Crystals that contain copper: band gaps

Logged here are 10 crystals that contain copper with their band gaps, computed at the HSEsol level using VASP. These runs used structures relaxed previously with r2SCAN. The mean atomic mass is not a calculated result. It follows directly from the formula.

| crystal | structure | band gap (eV) | mean atomic mass (u) |
|---|---|---|---|
| InCuTe2 | I-42d | 0.8 | 108.4 |
| TlCuSe2 | I-42d | 0.0 | 106.5 |
| ZnCuTe2 | P3m1 | 0.0 | 96.0 |
| TlCu2Br3 | Cmcm | 3.1 | 95.2 |
| CsCu2Br3 | Cmcm | 3.0 | 83.3 |
| Cu2AgBr3 | Cmcm | 2.2 | 79.1 |
| CuBr | rock salt | 1.8 | 71.7 |
| MgCuSb | P6_3/mmc | 0.0 | 69.9 |
| CuAgS | Cmcm | 1.1 | 67.8 |
| CuAgP2Se2 | Pmc2_1 | 0.0 | 65.2 |

In this table there is no clear relation between mean atomic mass and band gap.